This table contains 9 crystals of space group Pbam that contain oxygen with their shear modulus, lattice parameter b and lattice parameter c, calculated with MACE-MPA-0 in MACE 0.3.16.

| crystal | shear modulus (GPa) | b (Å) | c (Å) |
|---|---|---|---|
| Ca2GeO4 | 68.2 | 9.3655 | 3.19 |
| Zn2SiO4 | 60.3 | 9.4972 | 2.81 |
| Zn2SnO4 | 57.0 | 9.7517 | 3.30 |
| Ca2SnO4 | 60.8 | 9.8229 | 3.31 |
| Ca2PbO4 | 51.6 | 9.9458 | 3.42 |
| Cd2SnO4 | 44.0 | 10.1136 | 3.23 |
| HfCd2O4 | 42.7 | 10.5108 | 3.24 |
| Ba2SnO4 | 35.6 | 10.5889 | 3.55 |
| Nb2O5 | 20.3 | 12.3703 | 3.60 |

The largest value of shear modulus belongs to Ca2GeO4 (68.2 GPa), the smallest to Nb2O5 (20.3 GPa). In most cases, the larger the lattice parameter b, the lower the shear modulus. Ca2SnO4 and Zn2SiO4 do not follow this tendency. The lattice parameter b of Ca2SnO4 is larger (9.8229 Å vs. 9.4972 Å), yet its shear modulus is higher than that of Zn2SiO4 (60.8 GPa vs. 60.3 GPa). Shear modulus decreases at every step down the group in the series Ca2GeO4 68.2 GPa, Ca2SnO4 60.8 GPa, Ca2PbO4 51.6 GPa. For the 3 entries that contain calcium, the mean shear modulus is 60.2 GPa. It is 43.3 GPa for all other entries.